The table lists the formation energy and shear modulus of 10 crystals that contain titanium, calculated with PET-OMat-S in UPET 0.3.1.

| crystal | structure | formation energy (eV/atom) | shear modulus (GPa) |
|---|---|---|---|
| TiVC2 | P4/mmm | -0.68 | 194 |
| TiAgGe | P-62m | -0.21 | 41 |
| Ti4Ir7Ge6 | Im-3m | -0.58 | 86 |
| Zr2Ti3N5 | Immm | -1.75 | 140 |
| TiCrSb2 | P-3m1 | -0.16 | 41 |
| Ti3MoN2 | Imm2 | -1.10 | 77 |
| Zr2HfTiSi4Ge4 | C2 | -0.48 | 82 |
| TiAl4Mo | P2/m | -0.31 | 64 |
| TiTaW2 | P4mm | -0.02 | 58 |
| TiAlPdAs | Pmn2_1 | -0.51 | 31 |

The shear modulus mostly falls as the formation energy rises: a higher formation energy tends to come with a lower shear modulus. TiTaW2 goes against this: its formation energy is higher than that of TiAlPdAs (-0.02 eV/atom against -0.51 eV/atom), yet its shear modulus is higher (58 GPa against 31 GPa).